The workflow computed band gaps for 9 crystals that contain oxygen. It used GLLB-SC as the method and GPAW as the program. The results are collected in the following table. The calculations start from structures that had already been relaxed with r2SCAN+rVV10. Unlike the other values, the mean atomic mass requires no calculation. The formula determines it.

| crystal | structure | mean atomic mass (u) | band gap (eV) |
|---|---|---|---|
| CO2 | rutile | 15 | 11.1 |
| B2O3 | R-3c | 14 | 8.8 |
| HfSnO3 | R-3 | 69 | 3.8 |
| MoO3 | P2_1/m | 36 | 3.7 |
| SnO | Pbcm | 67 | 2.8 |
| ZnSnO2 | P4mm | 54 | 2.8 |
| SnPbO2 | Pma2 | 89 | 2.8 |
| Hg2MoO4 | C2/c | 80 | 2.6 |
| PbO | P4/nmm | 112 | 2.5 |

In this table, a larger band gap tends to go with a lower mean atomic mass. The tendency has exceptions. HfSnO3 and ZnSnO2 are an example of an exception. Although the band gap of HfSnO3 is larger, at 3.8 eV against 2.8 eV, its mean atomic mass is higher, at 69 u against 54 u.